# Calculated maximum gap near the Fermi level and maximum atomic spin moment for point defects in crystals that contain oxygen

The table lists the maximum gap near the Fermi level and maximum atomic spin moment of 9 point defects in crystals that contain oxygen, calculated with LDA in Quantum ESPRESSO. These calculations start from structures relaxed with PBEsol.

| crystal | crystal structure | defect | max. gap near the Fermi level (eV) | max. spin moment of an atom (μB) |
|---|---|---|---|---|
| Sr2CaTeO6 | P2_1/c | 8.33% N | 2.16 | 0.6 |
| ZrHfO4 | P2_1 | 6.25% N | 2.57 | 0.6 |
| Ba2TaAlO6 | P4/mmm | Ta vacancy, cell of 39 atoms | 2.70 | 0.5 |
| ZrHf3O8 | Pmm2 | Nb-doped, cell of 24 atoms | 3.52 | 0.4 |
| SiO2 | C2 | As-doped, cell of 36 atoms | 2.53 | 0.3 |
| Al2AsPO8 | I-4 | Hg-doped, cell of 24 atoms | 2.85 | 0.2 |
| YVO4 | I4_1/amd | Ti-doped, cell of 36 atoms | 2.85 | 0.1 |
| LaYO3 | P-3m1 | 16.7% Ba | 3.95 | 0.1 |
| KBe2BO3F2 | R32 | K vacancy, cell of 35 atoms | 6.30 | 0.1 |

The maximum atomic spin moment and the maximum gap near the Fermi level tend to move in opposite directions: a larger maximum atomic spin moment usually comes with a smaller maximum gap near the Fermi level. The Ta vacancy in Ba2TaAlO6 and As-doped SiO2 go against this tendency. The Ta vacancy in Ba2TaAlO6 has the larger maximum atomic spin moment (0.5 μB against 0.3 μB), yet its maximum gap near the Fermi level is larger: 2.70 eV against 2.53 eV.